Band gaps of crystals that contain boron, as calculated

For 11 crystals that contain boron we calculated the band gaps with PBE in GPAW, and the table collects the results. Before any of this, the structures had already been relaxed with r2SCAN. We didn't compute the mean atomic mass. It is set by the formula of each crystal.

| crystal | structure | mean atomic mass (u) | band gap (eV) |
|---|---|---|---|
| B6O | R-3m | 11.6 | 1.89 |
| In3BSb2As2 | Amm2 | 93.6 | 0.00 |
| Mo5B6 | Cmmm | 49.5 | 0.00 |
| ScNbB2 | Pmc2_1 | 39.9 | 0.00 |
| AlIn2BN4 | Pm | 40.4 | 0.72 |
| BNO4 | P3_121 | 14.8 | 5.36 |
| Al2B2AsP3 | Amm2 | 30.4 | 0.62 |
| AlGa2BN4 | Pm | 29.2 | 2.61 |
| GaB2PN2 | P3m1 | 25.1 | 0.79 |
| TaNbB2 | P-6m2 | 73.9 | 0.00 |
| YScBN3 | Imm2 | 31.1 | 0.81 |

A quick split helps here: the 5 crystals that contain nitrogen come to 2.06 eV in mean band gap, the others to 0.42 eV. The mean atomic mass and the band gap mostly pull in opposite directions here. Where the mean atomic mass is higher, the band gap is usually smaller. Not every pair fits. For AlIn2BN4 the mean atomic mass is 40.4 u and for ScNbB2 it is 39.9 u, so AlIn2BN4 is ahead there. Its band gap, however, is larger: 0.72 eV for AlIn2BN4, 0.00 eV for ScNbB2.